Table of crystals of two elements with heat capacity at 300 K, entropy at 298 K, mean nearest-neighbour distance and Poisson's ratio

The table lists 9 crystals of two elements. For each crystal it gives the heat capacity at 300 K, entropy at 298 K, mean nearest-neighbour distance and Poisson's ratio. All values were calculated with PBEsol in Quantum ESPRESSO 7.5.

\begin{tabular}{lrrrr}
\hline
crystal & isobaric heat capacity at 300 K (J/(K·mol of atoms)) & entropy at 298 K (J/(K·mol of atoms)) & mean nearest-neighbour distance (Å) & Poisson's ratio \\
\hline
SnPb3 (Cu3Au type) & 26.4 & 61 & 3.45 & 0.38 \\
KI (rock salt) & 26.0 & 53 & 3.49 & 0.29 \\
YTl (CsCl type) & 25.6 & 49 & 3.23 & 0.35 \\
LaZn (CsCl type) & 25.5 & 48 & 3.19 & 0.29 \\
PbS (rock salt) & 25.2 & 45 & 2.95 & 0.27 \\
InSb (zinc blende) & 24.2 & 44 & 2.82 & 0.30 \\
MoP (WC type) & 21.3 & 20 & 2.44 & 0.25 \\
AlN (rock salt) & 16.3 & 10 & 2.02 & 0.16 \\
TiH2 (I4/mmm) & 9.3 & 9 & 1.90 & 0.42 \\
\hline
\end{tabular}

Crystals with a higher entropy at 298 K mostly have a larger mean nearest-neighbour distance as well. This is a tendency, not a strict rule. SnPb3 and KI go against this tendency. SnPb3 has the higher entropy at 298 K, 61 J/(K·mol of atoms) against 53 J/(K·mol of atoms). Yet its mean nearest-neighbour distance is smaller, 3.45 Å against 3.49 Å. Of all crystals here, KI has the largest mean nearest-neighbour distance. Its value is 3.49 Å. The smallest mean nearest-neighbour distance is that of TiH2, at 1.90 Å.